**Volumes per atom in a set of crystals of space group Cmmm that contain silicon**

The following table holds calculated values. It gives the volumes per atom for 11 crystals of space group Cmmm that contain silicon. The calculations used PBEsol in VASP. Unlike the other columns, the mean atomic mass does not come from the calculations. It is read off the formula.

```
crystal,mean atomic mass (u),volume per atom (Å³)
CdAuSi8,53.41,18.0
HfSi,103.29,16.9
Hf4TiTaNb2Si8,84.58,16.0
Pt6Si2Ge,144.36,15.7
Ni3PdSi8,42.26,13.8
TiWSi4,57.34,13.6
CoNi4PdSi12,40.95,13.3
VCo3Si8,37.70,13.2
Co2NiRuSi8,41.86,13.2
Co3RuSi8,41.88,13.1
ZrNbSi2N4,37.04,10.7
```

Where the mean atomic mass is higher, the volume per atom is usually larger too. Pt6Si2Ge and CdAuSi8 form an exception. Pt6Si2Ge has the higher mean atomic mass of the two, with 144.36 u against 53.41 u. Its volume per atom, however, is smaller, with 15.7 Å³ against 18.0 Å³. Co3RuSi8 and CoNi4PdSi12 form another exception. Co3RuSi8 has the higher mean atomic mass, at 41.88 u against 40.95 u. Yet its volume per atom is smaller, at 13.1 Å³ against 13.3 Å³. No crystal in the table has a volume per atom above that of CdAuSi8, which is 18.0 Å³. None has a volume per atom below that of ZrNbSi2N4, which is 10.7 Å³. These results say nothing about whether each crystal can be made. Some are known only from calculations.